**Table of band gap and minimum optical phonon frequency for crystals that contain barium**

Using the unnamed code at the HSE06 level, we calculated the band gap and minimum optical phonon frequency of 11 crystals that contain barium. The results are tabulated below. The calculations do not produce the mean atomic mass, which is determined by the formula of each crystal.

| crystal | structure | band gap (eV) | min. optical phonon at Γ (cm⁻¹) | mean atomic mass (u) |
|---|---|---|---|---|
| Ba2TiTaO6 | Fm-3m | 0.00 | 126.0 | 60 |
| BaW2S6 | C2/m | 1.26 | 25.6 | 77 |
| BaO | P6_3/mmc | 3.48 | 82.3 | 77 |
| BaNaNb2O6 | P4/mmm | 0.00 | 54.3 | 44 |
| BaSi2 | CdI2 type | 0.00 | 139.8 | 64 |
| BaSnO3 | cubic perovskite | 2.61 | 126.1 | 61 |
| Ba3Co | Cmmm | 0.00 | -40.8 | 118 |
| BaW2O6 | C2/m | 2.50 | 82.2 | 67 |
| BaNaTi2O6 | P4/mmm | 0.00 | -143.5 | 35 |
| BaC2 | C2/m | 3.36 | 41.7 | 54 |
| BaMgAl3 | I-4m2 | 0.00 | 110.8 | 49 |

Of the crystals listed, BaSi2 has the highest minimum optical phonon frequency (139.8 cm⁻¹) and BaNaTi2O6 the lowest (-143.5 cm⁻¹). Sorting by minimum optical phonon frequency does not bring the band gap into any recognisable order. In the table of phonon frequencies, negative entries stand for imaginary frequencies. Any such entry means that the structure is not stable as given. Some of the crystals considered here exist only on paper, and the calculations do not show which of them can be made.